Below are the mean nearest-neighbour distance and density of 11 crystals of space group P3m1, obtained from PET-MAD-S 1.6+D3(BJ) calculations in UPET 0.3.1. The mean atomic mass is not a calculated result but follows directly from the chemical formula.

| crystal | mean nearest-neighbour distance (Å) | density (g/cm³) | mean atomic mass (u) |
|---|---|---|---|
| Cd2TeSe | 2.69 | 5.7 | 107.8 |
| Cd4Pb2TeS5 | 2.63 | 5.5 | 96.0 |
| WTeSe | 2.61 | 9.4 | 130.1 |
| Cd2SeS | 2.56 | 5.2 | 84.0 |
| Mo4Se7S | 2.51 | 6.6 | 80.7 |
| AlTlAsP | 2.49 | 5.6 | 84.3 |
| Al4TeSe2S | 2.47 | 3.5 | 53.2 |
| WMoTeS3 | 2.46 | 7.1 | 83.9 |
| YScAlN3 | 2.21 | 5.0 | 33.8 |
| InBSbP | 2.19 | 5.4 | 69.6 |
| InBPN | 1.81 | 5.2 | 42.7 |

Ordered by mean atomic mass, the crystals fall roughly into the same order of mean nearest-neighbour distance. One departure from this trend concerns WTeSe and Cd2TeSe. Although the mean atomic mass of WTeSe is higher (130.1 u versus 107.8 u), its mean nearest-neighbour distance is smaller (2.61 Å versus 2.69 Å). The smallest mean nearest-neighbour distance, 1.81 Å, belongs to InBPN, and the largest, 2.69 Å, to Cd2TeSe.